## Calculated band gaps for crystals of space group R-3m

For 8 crystals of space group R-3m, the table gives band gaps. Everything in it was computed with rev-vdW-DF2 in CP2K. The atomic positions and cells were relaxed with PBEsol first, and the calculations here were run on those structures. The mean atomic mass is taken from the formula, not from any of the calculations.

```
crystal  mean atomic mass (u)  band gap (eV)
MgSiN2                     20            4.3
MgGeN2                     31            2.4
MgSnN2                     43            1.9
Ta2VB6                     53            0.0
ZrRuN2                     55            0.5
TaNbC2                     74            0.0
Hf3MoC4                    85            0.0
IrRu                      147            0.0
```

Down one group of the periodic table, MgSiN2 4.3 eV, MgGeN2 2.4 eV, MgSnN2 1.9 eV, the band gap drops at each step. There is a general tendency for the band gap to be smaller where the mean atomic mass is higher, with some exceptions.

A case that breaks the pattern is ZrRuN2. Its mean atomic mass is higher than that of Ta2VB6 (55 u vs. 53 u), and still its band gap is larger, 0.5 eV against 0.0 eV for Ta2VB6. Averaged over the 3 crystals that contain magnesium, the band gap is 2.9 eV, compared with 0.1 eV for the others.